Calculations with LDA, run in SIESTA, provide the Debye temperature, bulk modulus and longitudinal speed of sound of the 12 crystals of two elements listed below.

```
crystal,elastic Debye temperature (K),bulk modulus (GPa),longitudinal speed of sound (km/s)
TiC (rock salt),964,284,10.378
TaAl3 (I4/mmm),534,146,6.474
Al2Au (antifluorite),307,124,4.841
AlRh (CsCl type),503,221,6.576
KC (Immm),257,27,4.696
Mg2Cu (antifluorite),219,47,4.333
CuBr (zinc blende),166,61,3.662
HfN (NiAs type),523,298,6.118
Nb3W (P2/m),263,227,5.000
GeSn (Pmma),250,54,4.097
MgCl2 (Pnnm),367,47,5.517
ZrAg (P4/nmm),323,137,4.943
```

- At the upper end of the range of bulk moduli stands HfN with 298 GPa, and at the lower end KC with 27 GPa.
- As a rule, those crystals whose longitudinal speed of sound is higher also have a bulk modulus that is higher.
- An exception is KC compared with CuBr. Its longitudinal speed of sound is higher: 4.696 km/s versus 3.662 km/s. Its bulk modulus is lower: 27 GPa versus 61 GPa.